This table holds calculated change in volume per atom and distance to the site's neighbours for 11 point defects in crystals that contain oxygen. The method is SevenNet-0, and the program is SevenNet 0.13.0.

\begin{tabular}{lrrrr}
\hline
crystal & crystal structure & defect & change in volume (\%) & mean distance to neighbours (Å) \\
\hline
BaZrO3 & cubic perovskite & 25\% Fe & -3.040 & 2.07 \\
CdO & rock salt & Ga-doped, cell of 32 atoms & -1.764 & 2.09 \\
Ta2O5 & Pmmn & 6.25\% V & -0.590 & 1.97 \\
BaSrTi2O6 & I4mm & N-doped, cell of 30 atoms & 0.416 & 1.81 \\
La2O3 & P-3m1 & F-doped, cell of 30 atoms & 0.702 & 2.52 \\
SiSn6O8 & F-43m & 8.33\% Bi & 0.734 & 2.15 \\
Nb4O5 & P4\_2/nmc & F-doped, cell of 36 atoms & 0.771 & 2.36 \\
Na2SO4 & Fddd & N-doped, cell of 28 atoms & 1.624 & 1.57 \\
BiFeO3 & R3c & Ta-doped, cell of 30 atoms & 2.816 & 2.02 \\
AlHO2 & Pnma & 12.5\% Mg & 3.457 & 2.06 \\
KNbO3 & R3m & 4.76\% Cl & 3.562 & 2.53 \\
\hline
\end{tabular}

The change in volume per atom does not follow the distance to the site's neighbours in any clear way.